Electron affinity, band gap and ionisation energy of films that contain selenium

We now look at 12 films that contain selenium. Their electron affinity, band gap and ionisation energy, as given below, come from PBE0@PBE calculations carried out in GPAW. The crystal structures were not relaxed with the same method. That step had already been done with r2SCAN.

```
crystal         crystal structure    film  electron affinity (eV)  band gap (eV)  ionisation energy (eV)
TlSe(101)                  I4/mcm   8.1 Å                   3.564           2.26                     5.8
NaInSe2(11-20)               R-3m   6.0 Å                   3.179           2.54                     5.7
Pb3Se2S(010)                 Immm   6.0 Å                   2.499           2.68                     5.2
CaSe(110)               rock salt   6.2 Å                   2.088           2.89                     5.0
Pb2SeS(100)                Pmn2_1   4.3 Å                   2.677           2.94                     5.6
BaSe(001)               rock salt  13.3 Å                   1.705           3.52                     5.2
MgCdSeS(11-20)               P3m1   6.2 Å                   3.083           3.88                     7.0
Zn2BeSeS2(010)               Imm2   5.6 Å                   2.776           3.98                     6.8
MgZnSe2(11-20)               P3m1   8.3 Å                   2.981           4.09                     7.1
Mg3Se2S(11-20)               P3m1   8.3 Å                   2.712           4.57                     7.3
Zn5SeS4(100)                 Imm2   3.8 Å                   2.615           4.63                     7.2
MgBeSe2(11-20)               P3m1   7.8 Å                   2.257           4.70                     7.0
```

Crystals with a larger band gap mostly have a higher ionisation energy as well, although this is a tendency rather than a strict rule. An exception appears with BaSe(001) and TlSe(101). The ionisation energy of BaSe(001) is lower (5.2 eV, against 5.8 eV for TlSe(101)), even though BaSe(001) has the larger band gap (3.52 eV, against 2.26 eV). The band gap ranges from 2.26 eV for TlSe(101) up to 4.70 eV for MgBeSe2(11-20).